How crystals of space group Pmm2 compare in densities of states near the Fermi level

For 9 crystals of space group Pmm2, the densities of states near the Fermi level were calculated with vdW-DF-cx in SIESTA, and the table gathers the results. These calculations start from structures that had already been relaxed with PBEsol. The mean atomic mass column is read off the formula, not computed in the runs.

\begin{tabular}{lrr}
\hline
crystal & DOS within 0.2 eV of the Fermi level (states/eV per atom) & mean atomic mass (u) \\
\hline
In3Ag3Au2 & 0.258 & 132.75 \\
CrFeCoNi & 0.953 & 56.37 \\
SiGe2C & 0.148 & 46.34 \\
CoNiRu & 1.305 & 72.90 \\
Nb3Zn & 0.972 & 86.02 \\
MnFeCoNi & 1.220 & 57.10 \\
Ta3Zn & 0.893 & 152.06 \\
In3Ag3SnSb & 0.367 & 113.57 \\
FeCoNiPd & 1.035 & 69.97 \\
\hline
\end{tabular}

No other crystal in the table reaches the density of states near the Fermi level of CoNiRu, 1.305 states/eV per atom, and none falls below that of SiGe2C, 0.148 states/eV per atom. There is no obvious trend linking density of states near the Fermi level to mean atomic mass among these crystals. A mean density of states near the Fermi level of 1.128 states/eV per atom for the 4 crystals that contain nickel stands against 0.528 states/eV per atom for all the others.